The table lists the change in volume per atom and maximum gap near the Fermi level of 7 point defects in crystals that contain silicon, all calculated with PBEsol in GPAW.

| crystal | crystal structure | defect | change in volume (%) | max. gap near the Fermi level (eV) |
|---|---|---|---|---|
| SiC | wurtzite | 12.5% N | -1.0 | 2.1 |
| CdCu2SiSe4 | I-4 | Ag-doped, cell of 32 atoms | -0.7 | 0.4 |
| Si9Ge | I-4 | As-doped, cell of 40 atoms | -0.3 | 0.5 |
| SiGe | zinc blende | 3.7% Ga | 0.3 | 0.4 |
| Si5PbC6 | P3m1 | Al-doped, cell of 36 atoms | 0.5 | 1.1 |
| SiGe2 | I-4m2 | 12.5% Sb | 4.2 | 0.3 |
| SiO2 | I4_1/amd | Ag-doped, cell of 30 atoms | 4.9 | 3.9 |

We find no clear connection between the change in volume per atom and the maximum gap near the Fermi level among these crystals. A mean maximum gap near the Fermi level of 0.4 eV characterizes the 3 crystals that contain germanium, while the remaining crystals average 1.9 eV. Of all entries, Ag-doped SiO2 shows the largest maximum gap near the Fermi level (3.9 eV), while SiGe2 with 12.5% Sb shows the smallest (0.3 eV).